This table brings together 8 nitrogen-doped crystals and their change in volume per atom and distance to the site's neighbours. The numbers come from PET-OMat-S+D3(BJ) calculations run in UPET 0.3.1.

```json
[
  {"crystal": "SnSeS", "crystal structure": "P3m1", "defect": "N-doped, cell of 36 atoms", "change in volume (%)": -2.47, "mean distance to neighbours (Å)": 2.20},
  {"crystal": "PtSnSe2S2", "crystal structure": "P3m1", "defect": "N-doped, cell of 24 atoms", "change in volume (%)": -2.14, "mean distance to neighbours (Å)": 2.19},
  {"crystal": "HgS", "crystal structure": "P3_221", "defect": "N-doped, cell of 24 atoms", "change in volume (%)": -1.90, "mean distance to neighbours (Å)": 2.11},
  {"crystal": "MgZn3O4", "crystal structure": "Amm2", "defect": "N-doped, cell of 32 atoms", "change in volume (%)": -0.14, "mean distance to neighbours (Å)": 1.96},
  {"crystal": "MgZn4CdO6", "crystal structure": "Cm", "defect": "N-doped, cell of 24 atoms", "change in volume (%)": -0.04, "mean distance to neighbours (Å)": 2.00},
  {"crystal": "SrTiO3", "crystal structure": "cubic perovskite", "defect": "N-doped, cell of 40 atoms", "change in volume (%)": 0.48, "mean distance to neighbours (Å)": 1.92},
  {"crystal": "Al2Ga2GeO8", "crystal structure": "C2/m", "defect": "N-doped, cell of 26 atoms", "change in volume (%)": 0.71, "mean distance to neighbours (Å)": 1.93},
  {"crystal": "AlClO", "crystal structure": "Pmmn", "defect": "N-doped, cell of 24 atoms", "change in volume (%)": 2.22, "mean distance to neighbours (Å)": 1.90}
]
```

Looking down the change in volume per atom column, the largest value belongs to N-doped AlClO (2.22 %) and the smallest to N-doped SnSeS (-2.47 %). A larger distance to the site's neighbours mostly goes with a smaller change in volume per atom in this table, although the trend is not strict. N-doped MgZn4CdO6 goes against this: its distance to the site's neighbours is larger than that of N-doped MgZn3O4 (2.00 Å against 1.96 Å), yet its change in volume per atom is larger (-0.04 % against -0.14 %). If we split the table, the 3 crystals that contain sulfur come to a mean change in volume per atom of -2.17 %, against 0.65 % for all others.